Minimum direct gap, electron affinity and ionisation energy in a set of films that contain sodium

Below are the minimum direct gap, electron affinity and ionisation energy of 19 films that contain sodium. We calculated them with PBE, using GPAW 26.7.0. The calculations used structures already relaxed with a different method, PBEsol.

<table>
<tr><th>crystal</th><th>crystal structure</th><th>film</th><th>minimum direct gap (eV)</th><th>electron affinity (eV)</th><th>ionisation energy (eV)</th></tr>
<tr><td>Na2YBiS4(11-20)</td><td>–</td><td>8 Å, Y at the surface</td><td>2.809</td><td>2.316</td><td>5.0</td></tr>
<tr><td>NaCl(110)</td><td>rock salt</td><td>21.8 Å</td><td>4.424</td><td>1.817</td><td>6.2</td></tr>
<tr><td>NaAgCl2(110)</td><td>P4/mmm</td><td>11.0 Å</td><td>2.672</td><td>3.540</td><td>5.0</td></tr>
<tr><td>NaBiSeS(11-20)</td><td>R3m</td><td>8.2 Å</td><td>1.840</td><td>3.113</td><td>4.8</td></tr>
<tr><td>NaTlF2(11-20)</td><td>R-3m</td><td>7.0 Å</td><td>3.108</td><td>2.215</td><td>5.3</td></tr>
<tr><td>Na2PS3(110)</td><td>C2/m</td><td>11.1 Å</td><td>3.183</td><td>2.122</td><td>5.0</td></tr>
<tr><td>NaZnF3(001)</td><td>Pnma</td><td>10.8 Å</td><td>3.794</td><td>3.404</td><td>7.2</td></tr>
<tr><td>NaSnS2(11-20)</td><td>R-3m</td><td>7.7 Å</td><td>1.325</td><td>3.694</td><td>4.9</td></tr>
<tr><td>KNaSe(110)</td><td>half-Heusler</td><td>12.9 Å</td><td>1.976</td><td>2.104</td><td>4.0</td></tr>
<tr><td>NaBr(110)</td><td>rock salt</td><td>12.5 Å</td><td>3.699</td><td>2.268</td><td>6.0</td></tr>
<tr><td>Na2BiSbS4(11-20)</td><td>–</td><td>8 Å, Sb at the surface</td><td>1.895</td><td>3.056</td><td>4.8</td></tr>
<tr><td>NaC(110)</td><td>I4_1/acd</td><td>7.1 Å</td><td>3.393</td><td>1.556</td><td>4.9</td></tr>
<tr><td>Na2Li3I5(001)</td><td>–</td><td>15 Å, Na at the surface</td><td>4.160</td><td>1.595</td><td>5.7</td></tr>
<tr><td>Na2Zn2S3(010)</td><td>P2_1/c</td><td>10.6 Å</td><td>2.394</td><td>2.576</td><td>5.0</td></tr>
<tr><td>Na5Br2Cl3(100)</td><td>C2/m</td><td>9.1 Å</td><td>4.350</td><td>2.069</td><td>6.4</td></tr>
<tr><td>Na3YCl6(11-20)</td><td>R-3</td><td>3.5 Å</td><td>4.300</td><td>2.195</td><td>6.5</td></tr>
<tr><td>NaBiSe2(11-20)</td><td>R3m</td><td>7.4 Å</td><td>1.512</td><td>3.602</td><td>5.1</td></tr>
<tr><td>BaNaP(10-10)</td><td>P-62m</td><td>20.4 Å</td><td>0.569</td><td>1.746</td><td>2.3</td></tr>
<tr><td>KNaF2(11-20)</td><td>R-3m</td><td>8.7 Å</td><td>4.755</td><td>1.048</td><td>5.8</td></tr>
</table>

The largest minimum direct gap belongs to KNaF2(11-20), with 4.755 eV. The smallest minimum direct gap belongs to BaNaP(10-10), with 0.569 eV. On the whole, a crystal with a higher ionisation energy also has a larger minimum direct gap. This is a tendency, not a law. NaBiSe2(11-20) and NaC(110) break the pattern. With 5.1 eV against 4.9 eV, NaBiSe2(11-20) has the higher ionisation energy. Its minimum direct gap of 1.512 eV is smaller than the 3.393 eV of NaC(110).